### Volume per atom, band gap and maximum zone-centre phonon frequency without LO shift of crystals of space group Fm-3m: calculated values

Calculations with r2SCAN in GPAW 26.7.0 were made for 9 crystals of space group Fm-3m, and the volume per atom, band gap and maximum zone-centre phonon frequency without LO shift obtained from them are listed below.

| crystal | volume per atom (Å³) | band gap (eV) | max. phonon at Γ, no LO shift (cm⁻¹) |
|---|---|---|---|
| Sr2FeH6 | 11.294 | 1.83 | 1657 |
| Rb2PbCl6 | 29.985 | 1.62 | 282 |
| Cs2LiLaCl6 | 30.686 | 5.28 | 278 |
| Cs2PdBr6 | 34.677 | 0.87 | 245 |
| Na3P | 20.767 | 1.28 | 208 |
| Cs2SnBr6 | 36.760 | 1.82 | 207 |
| Na3Au | 23.915 | 0.00 | 171 |
| Na3Hg | 27.853 | 0.00 | 152 |
| Au3Pb | 20.500 | 0.00 | 88 |

In this table, knowing the band gap of a crystal said little about its volume per atom. For Sr2FeH6 and Cs2SnBr6, the band gap was almost the same (1.83 eV and 1.82 eV), while the volume per atom was not (11.294 Å³ and 36.760 Å³). The values of the volume per atom spanned the range between Sr2FeH6, with 11.294 Å³, and Cs2SnBr6, with 36.760 Å³.